In this example we consider 8 films that contain oxygen. For each of them the ionisation energy, electron affinity and minimum direct gap were calculated at the HSE06@PBE level using GPAW 26.7.0, and the results are collected in the following table. It should be mentioned that the crystal structures were taken from an earlier relaxation with PBEsol.

```
crystal        crystal structure                    film  ionisation energy (eV)  electron affinity (eV)  minimum direct gap (eV)
Y2O3(0001)                     –  10 Å, Y at the surface                    4.79                    0.99                     3.98
Y2TeO6(10-11)                R-3                   4.9 Å                    7.12                    2.44                     4.84
MgZn2O3(010)                Imm2                   4.8 Å                    7.36                    3.76                     3.96
ZnO(110)             zinc blende                   8.1 Å                    7.48                    4.60                     2.88
In2O3(0001)                 R-3c                   9.7 Å                    7.71                    4.90                     2.81
ZrHfO4(100)                I-4m2                   8.0 Å                    7.97                    2.05                     6.25
SiO2(001)                   C2/c                  10.3 Å                    8.03                    4.15                     3.88
SnSiO4(100)              P-42_1m                   6.7 Å                    9.05                    5.39                     3.65
```

The minimum direct gap ranges from 2.81 eV for In2O3(0001) to 6.25 eV for ZrHfO4(100). When we compare minimum direct gap and electron affinity, we find that they tend to move in opposite directions: a larger minimum direct gap mostly goes with a smaller electron affinity. Not every crystal fits this picture. For Y2TeO6(10-11) the minimum direct gap is 4.84 eV, which is larger than the 3.98 eV of Y2O3(0001), but for Y2O3(0001) the electron affinity is 0.99 eV, and that of Y2TeO6(10-11), 2.44 eV, is larger.